This section reports bulk modulus, Young's modulus and effective hole mass of 17 crystals that contain arsenic, computed with PBEsol in the unnamed code.

```
crystal                bulk modulus (GPa)  Young's modulus (GPa)  hole mass (mₑ)
Al3AsP2 (Cc)                           82                  111.0           0.311
Ga2AsP (P3m1)                          77                  119.3           0.162
AlGa5As2P4 (P3m1)                      73                  115.1           0.197
Ga2InAsP2 (Cc)                         73                  105.0           0.145
Al5InAs6 (Pmm2)                        69                   94.5           0.375
AlGa3SbAs2P (Cm)                       68                  100.9           0.112
Al4SbAs3 (P-43m)                       66                   91.8           0.199
AlGaInAs3 (C222_1)                     65                   89.4           0.092
Al2In2SbAsP2 (Pmm2)                    64                   82.7           0.152
ZnSiSbAs (I2_12_12_1)                  64                   92.3           0.092
MgZnGe2As4 (I-4)                       62                   79.2           0.070
MgZnSi2Sb2As2 (C2)                     58                   72.5           0.145
Al4Sb3As (P-43m)                       57                   78.8           0.176
Al2Ga2Sb3As (Cm)                       57                   81.5           0.100
Zn3In3AsP2Te3 (Cm)                     56                   68.1           0.188
Ca6As3P (R-3m)                         40                   45.3           0.629
K4CdAsP (R3m)                          17                   21.2           2.015
```

In this table the effective hole mass is largest for K4CdAsP and smallest for MgZnGe2As4, with values of 2.015 mₑ and 0.070 mₑ. No clear dependence of the Young's modulus on the effective hole mass can be read from the table.

Calculations of this type do not show that all of these crystals can be made. Some have not been made and exist only on paper.